The table below covers 8 crystals of space group P6_3/mmc that contain arsenic. Its columns give the mean nearest-neighbour distance and density. None of these values was measured. They come from PET-OMat-S calculations in UPET 0.3.1. No calculation is behind the mean atomic mass. You can read it off the formula.

| crystal | mean atomic mass (u) | mean nearest-neighbour distance (Å) | density (g/cm³) |
|---|---|---|---|
| EuAgAs | 111.6 | 2.85 | 7.68 |
| BaAgAs | 106.7 | 2.97 | 6.21 |
| Ag3As | 99.6 | 2.93 | 9.15 |
| SrAgAs | 90.1 | 2.89 | 5.85 |
| CaAgAs | 74.3 | 2.82 | 5.40 |
| Nb2AsC | 68.2 | 2.35 | 7.76 |
| NaBeAs | 35.6 | 2.53 | 3.09 |
| Li3As | 23.9 | 2.55 | 2.47 |

Of all crystals here, BaAgAs has the largest mean nearest-neighbour distance: 2.97 Å. Nb2AsC has the smallest mean nearest-neighbour distance: 2.35 Å. Crystals with a larger mean nearest-neighbour distance tend to have a higher mean atomic mass as well. Ag3As and EuAgAs break the pattern. Ag3As has the larger mean nearest-neighbour distance, at 2.93 Å against 2.85 Å. Its mean atomic mass, 99.6 u, is lower than the 111.6 u of EuAgAs. In the series CaAgAs 2.82 Å, SrAgAs 2.89 Å, BaAgAs 2.97 Å, one element moves down its group. The mean nearest-neighbour distance goes up every time.